Calculated values of volume per atom, formation energy and density across crystals of three elements

For 13 crystals of three elements, we report the volume per atom, formation energy and density as obtained from calculations with r2SCAN, run in VASP. Unlike the other columns, the mean atomic mass is not calculated in these runs. It is derived from the formula alone.

| crystal | volume per atom (Å³) | formation energy (eV/atom) | mean atomic mass (u) | density (g/cm³) |
|---|---|---|---|---|
| Zn5Te3Se2 (C2/m) | 21.9 | -0.33 | 86.76 | 6.591 |
| CuSbS2 (R3m) | 21.8 | -0.05 | 62.36 | 4.749 |
| Au3PdSn4 (P2/m) | 22.2 | -0.23 | 146.52 | 10.972 |
| YSc2N3 (Immm) | 12.6 | -2.10 | 36.81 | 4.864 |
| Sc2GaAg (P4/mmm) | 19.5 | -0.50 | 66.88 | 5.705 |
| Li2PdI6 (I4/mmm) | 36.4 | -0.64 | 97.97 | 4.467 |
| TiSnS4 (Imma) | 21.9 | -0.94 | 49.14 | 3.724 |
| Si3Ge2Sn (Imm2) | 23.1 | 0.08 | 58.04 | 4.168 |
| SnSiO4 (P2_12_12) | 9.7 | -2.23 | 35.13 | 6.019 |
| Li2HgPb (P6_3/mmc) | 23.3 | -0.27 | 105.42 | 7.522 |
| HfPdGe2 (P4/mmm) | 16.6 | -0.43 | 107.54 | 10.759 |
| TaNbIr6 (P-6m2) | 14.9 | -0.71 | 178.40 | 19.910 |
| ZrTaGe2 (P4/mmm) | 19.0 | -0.38 | 104.36 | 9.110 |

A higher density mostly goes together with a higher mean atomic mass in this set, with some exceptions. Set against Li2PdI6, SnSiO4 breaks the pattern: with 6.019 g/cm³ its density is higher than the 4.467 g/cm³ of Li2PdI6, but with 35.13 u its mean atomic mass is lower than the 97.97 u of Li2PdI6. Density is the mean atomic mass divided by the volume per atom, so Li2PdI6 can be less dense than SnSiO4 while having heavier atoms, provided those atoms take up enough room. This is the case here, with a volume per atom of 36.4 Å³ for Li2PdI6 against 9.7 Å³ for SnSiO4. In addition, the data set shows YSc2N3 with a higher density than Si3Ge2Sn (4.864 g/cm³ and 4.168 g/cm³, respectively), and YSc2N3 still ends up with a lower mean atomic mass, 36.81 u as opposed to 58.04 u. Even with heavier atoms, Si3Ge2Sn ends up less dense than YSc2N3, because its volume per atom of 23.1 Å³ exceeds the 12.6 Å³ of YSc2N3 by enough to compensate. Since density is simply mean atomic mass over volume per atom, nothing else is needed to explain this.